Computed distance to the site's neighbours and change in volume per atom for point defects in crystals that contain gallium

Below are the distance to the site's neighbours and change in volume per atom of 19 point defects in crystals that contain gallium. All values come from calculations with SevenNet-0 in SevenNet.

| crystal | crystal structure | defect | mean distance to neighbours (Å) | change in volume (%) |
|---|---|---|---|---|
| Ga2InAs3 | Pmm2 | 8.33% C | 2.08 | −4.398 |
| LiGaAu | half-Heusler | 12.5% Cu | 2.64 | −1.112 |
| TiGaCu6 | P4/mmm | Li-doped, cell of 32 atoms | 2.62 | −0.462 |
| La2AlGaO6 | R-3 | Ge-doped, cell of 40 atoms | 1.93 | −0.402 |
| GaRu3 | P6_3/mmc | Si-doped, cell of 24 atoms | 2.67 | −0.253 |
| Ga2PN | P3m1 | 11.1% S, −4.5% biaxial strain in the (0001) plane | 2.37 | −0.143 |
| Al3GaInN5 | R3m | Hg-doped, cell of 40 atoms | 2.18 | −0.025 |
| Ga3AlAs4 | Pm | 8.33% Zn | 2.49 | 0.043 |
| Ga2In5Sb7 | R3m | 4.76% Te | 2.96 | 0.461 |
| Al2GaN3 | P-3m1 | O-doped, cell of 48 atoms | 2.15 | 0.663 |
| AlGaFe3 | R-3m | 16.7% Cd | 2.79 | 0.985 |
| SrLaGaO4 | I4mm | Zn-doped, cell of 35 atoms | 2.09 | 1.064 |
| Al4Ga3Sb3As4 | R3m | Sn-doped, cell of 42 atoms | 2.78 | 1.484 |
| Al4Ga2As5P | P3m1 | 25% Hg | 2.62 | 1.691 |
| Ga2O3 | C2/m | F-doped, cell of 30 atoms | 2.10 | 1.871 |
| Al2Ga3N5 | I-4m2 | Pb-doped, cell of 50 atoms | 2.20 | 2.010 |
| GaAl3N4 | P3m1 | S-doped, cell of 32 atoms | 2.20 | 4.026 |
| Mg2AlGa3O8 | Cm | 12.5% F | 2.18 | 5.067 |
| GaAlN2 | P-4m2 | 25% Si | 2.40 | 26.039 |

The change in volume per atom ranges from −4.398 % for Ga2InAs3 with 8.33% C to 26.039 % for GaAlN2 with 25% Si. In this table, the distance to the site's neighbours and the change in volume per atom show no clear relation. Ga2PN with 11.1% S and GaAlN2 with 25% Si have nearly the same distance to the site's neighbours (2.37 Å and 2.40 Å) but clearly different changes in volume per atom: −0.143 % and 26.039 %.